Computed change in volume per atom, maximum gap near the Fermi level and distance to the site's neighbours for point defects in crystals that contain oxygen

Here are 14 point defects in crystals that contain oxygen. We calculated their change in volume per atom, maximum gap near the Fermi level and distance to the site's neighbours with PBEsol, using Quantum ESPRESSO.

| crystal | crystal structure | defect | change in volume (%) | max. gap near the Fermi level (eV) | mean distance to neighbours (Å) |
|---|---|---|---|---|---|
| NaAgH2O2 | P2_12_12 | Zn-doped, cell of 36 atoms | -3.73 | 0.648 | 1.978 |
| Mg3ZnO4 | Pmm2 | 16.7% Li, +0.75% biaxial strain in the (010) plane | -1.74 | 2.378 | 2.085 |
| NaLiTa2O6 | R3 | Mo-doped, cell of 40 atoms | -0.38 | 2.311 | 1.943 |
| BaTiO3 | Amm2 | 16.7% H | 0.18 | 2.200 | 2.163 |
| Sr4As2O | I4/mmm | La-doped, cell of 35 atoms | 0.21 | 1.000 | 2.703 |
| NaScO2 | R-3m | 7.69% Hf, +4.5% biaxial strain in the (0001) plane | 0.23 | 4.060 | 2.132 |
| ZrHfO4 | I-4m2 | 5% F | 0.67 | 4.168 | 2.222 |
| SrHfO3 | Imma | 8.33% F | 0.98 | 4.112 | 2.208 |
| KTaO3 | cubic perovskite | 25% Pb | 1.05 | 2.418 | 2.798 |
| La2O3 | P-3m1 | 16.7% F, −1% biaxial strain in the (0001) plane | 1.25 | 3.738 | 2.783 |
| Si3GeO8 | C2/m | 11.1% Al | 1.30 | 3.915 | 1.872 |
| BaSnO3 | P4/mmm | 25% In, −3% biaxial strain in the (001) plane | 1.45 | 2.001 | 2.095 |
| Sr3Sn2O7 | Cmcm | Sb-doped, cell of 24 atoms | 1.69 | 1.739 | 2.061 |
| BaZrO3 | I4/mcm | Cl-doped, cell of 30 atoms | 3.41 | 2.983 | 2.495 |

Which crystal has the largest distance to the site's neighbours? That's KTaO3 with 25% Pb, at 2.798 Å. The smallest belongs to Si3GeO8 with 11.1% Al, at 1.872 Å. What about the distance to the site's neighbours and the maximum gap near the Fermi level? In this table I don't see a clear link between them. Now group them. Crystals that contain sodium: 3 of them, mean distance to the site's neighbours 2.018 Å. All the others: mean distance to the site's neighbours 2.317 Å. Here's a pair worth a look. Distance to the site's neighbours: 2.163 Å for BaTiO3 with 16.7% H, 2.132 Å for NaScO2 with 7.69% Hf. Close. Maximum gap near the Fermi level: 2.200 eV and 4.060 eV. Not close.